Crystals of space group P-6m2: density and volume per atom

For this exercise I calculated the density and volume per atom of 11 crystals of space group P-6m2 with r2SCAN, running VASP 6.6.1, and collected the results in the table below. Unlike the other columns, the mean atomic mass needs no calculation beyond the formula.

```
crystal  density (g/cm³)  mean atomic mass (u)  volume per atom (Å³)
Mg15Sn               2.2                 30.21                 22.46
Ti3C2                4.1                 33.52                 13.51
SrMg3                2.3                 40.13                 29.32
Ti3Al                4.2                 42.65                 17.05
BAs                  3.6                 42.87                 19.64
Cu3Ge                8.5                 65.82                 12.93
LiOsF                9.8                 72.06                 12.23
Y2Ge3                5.6                 79.14                 23.56
NaInTe               4.8                 88.47                 30.32
InSe                 5.0                 96.90                 32.01
MoSb2                7.7                113.16                 24.50
```

I see a tendency for mean atomic mass and density to go up together, with some exceptions. Not every pair fits. The density of NaInTe is lower than that of Cu3Ge (4.8 g/cm³ against 8.5 g/cm³), although the mean atomic mass of NaInTe is higher (88.47 u against 65.82 u). Although the atoms of NaInTe are heavier, it is the less dense of the two. Its volume per atom is 30.32 Å³, compared with 12.93 Å³ for Cu3Ge, and that extra room is the whole reason. The same happens with InSe and LiOsF. Although the mean atomic mass of InSe is higher than that of LiOsF (96.90 u and 72.06 u), the density of InSe is lower: 5.0 g/cm³ compared with 9.8 g/cm³. The atoms in InSe are heavier than those in LiOsF, yet InSe is less dense. The larger volume per atom accounts for this: 32.01 Å³ against 12.23 Å³, and density is simply mean atomic mass over volume per atom. No crystal in the table has a density above that of LiOsF (9.8 g/cm³) or below that of Mg15Sn (2.2 g/cm³).